Crystals that contain rubidium compared by effective electron mass, Poisson's ratio, longitudinal speed of sound and bulk modulus

The table lists effective electron mass, Poisson's ratio, longitudinal speed of sound and bulk modulus for 8 crystals that contain rubidium, calculated with PBE in VASP.

| crystal | electron mass (mₑ) | Poisson's ratio | longitudinal speed of sound (km/s) | bulk modulus (GPa) |
|---|---|---|---|---|
| RbCdF3 (cubic perovskite) | 0.43 | 0.32 | 4.3 | 55.0 |
| RbKZn2F6 (Fm-3m) | 0.43 | 0.29 | 5.2 | 69.9 |
| CsRbNa4B2O6 (Pmm2) | 0.44 | 0.31 | 4.6 | 46.2 |
| CsRbTeBr6 (F-43m) | 0.48 | 0.28 | 1.9 | 8.3 |
| CsRbPtCl6 (F-43m) | 0.94 | 0.27 | 2.2 | 9.9 |
| RbScPBr (R3m) | 1.39 | 0.28 | 4.0 | 32.6 |
| CsRbCl2O6 (R3m) | 1.71 | 0.28 | 2.2 | 8.9 |
| RbNiF3 (cubic perovskite) | 2.32 | 0.27 | 5.2 | 73.7 |

The Poisson's ratio and the effective electron mass tend to move in opposite directions: a higher Poisson's ratio usually comes with a smaller effective electron mass. Compare CsRbCl2O6 with CsRbPtCl6. With 0.28, CsRbCl2O6 has a higher Poisson's ratio than CsRbPtCl6 (0.27), and still its effective electron mass of 1.71 mₑ is larger than that of CsRbPtCl6, which is 0.94 mₑ.